The values below are calculated, not measured. They give the volume per atom, Young's modulus and maximum zone-centre phonon frequency without LO shift of 18 crystals of four elements, from MACE-MPA-0+D3(BJ) runs in MACE.

| crystal | structure | volume per atom (Å³) | Young's modulus (GPa) | max. phonon at Γ, no LO shift (cm⁻¹) |
|---|---|---|---|---|
| K3TaSb2O9 | P-3m1 | 12.803 | 270.6 | 839 |
| Al4InSb4P | I-4 | 27.608 | 66.8 | 377 |
| La2CdSnO6 | P2_1/c | 14.316 | 133.3 | 606 |
| MgZnHgTe3 | Cm | 32.281 | 39.7 | 250 |
| TiSnSe2S2 | P3m1 | 22.270 | 45.7 | 328 |
| MgCu2GeTe4 | I-4 | 28.082 | 34.9 | 250 |
| HfSiGe2O8 | Cmmm | 9.766 | 349.8 | 874 |
| Al8Te3Se3S2 | P3m1 | 26.040 | 36.8 | 408 |
| Ba2YTaO6 | P4/mmm | 15.367 | 202.1 | 789 |
| ScBiTe2S | R3m | 27.595 | 49.2 | 227 |
| SiSn2PbO8 | C2 | 13.844 | 77.5 | 858 |
| CdAgPO4 | Cmcm | 12.719 | 82.6 | 1006 |
| ScSb3Te4Se2 | R3m | 28.974 | 44.4 | 228 |
| InSb3Te3Se3 | Cm | 28.533 | 38.6 | 185 |
| Al2GaSbAs2 | Imm2 | 24.469 | 82.1 | 340 |
| Ga2In2SbAs3 | Pm | 27.158 | 63.5 | 247 |
| BiSb3Te4Se2 | Cm | 30.480 | 45.4 | 179 |
| SrAgPO4 | Cmcm | 14.252 | 61.2 | 1009 |

In most cases, a crystal with a larger volume per atom has a lower maximum zone-centre phonon frequency without LO shift. This is a tendency, not a law. Compare MgZnHgTe3 and ScBiTe2S: volume per atom 32.281 Å³ and 27.595 Å³, maximum zone-centre phonon frequency without LO shift 250 cm⁻¹ and 227 cm⁻¹. Here the crystal with the larger volume per atom has the higher maximum zone-centre phonon frequency without LO shift, against the trend. MgZnHgTe3 has the largest volume per atom in the table, 32.281 Å³. HfSiGe2O8 has the smallest, 9.766 Å³. La2CdSnO6 and SrAgPO4 are close in volume per atom, with 14.316 Å³ and 14.252 Å³. In maximum zone-centre phonon frequency without LO shift they are far apart, at 606 cm⁻¹ and 1009 cm⁻¹.